The distance to the site's neighbours and change in volume per atom given here for 8 phosphorus-doped crystals that contain germanium come from PBE calculations in Quantum ESPRESSO.

```
crystal  crystal structure                     defect  mean distance to neighbours (Å)  change in volume (%)
Si6GeC                P3m1  P-doped, cell of 32 atoms                           2.3087                  -0.8
Si4Ge3C              P-43m  P-doped, cell of 32 atoms                           2.3329                  -0.9
Si13Ge3                 Cm  P-doped, cell of 32 atoms                           2.3688                  -0.7
Ti4GeC3              P-43m  P-doped, cell of 32 atoms                           2.3728                  -0.8
Si2GeC              P6_3mc  P-doped, cell of 32 atoms                           2.3815                   4.8
Si3Ge                   Pm  P-doped, cell of 24 atoms                           2.3916                  -0.7
SiGe7                  R3m  P-doped, cell of 32 atoms                           2.4784                   0.7
GePb           zinc blende  P-doped, cell of 32 atoms                           2.7653                   0.0
```

The largest change in volume per atom belongs to P-doped Si2GeC (4.8 %), the smallest change in volume per atom to P-doped Si4Ge3C (-0.9 %). Crystals with a larger change in volume per atom mostly have a larger distance to the site's neighbours. P-doped Si2GeC and P-doped GePb run against the tendency. P-doped Si2GeC has the larger change in volume per atom, 4.8 % against 0.0 %, yet the smaller distance to the site's neighbours, 2.3815 Å against 2.7653 Å.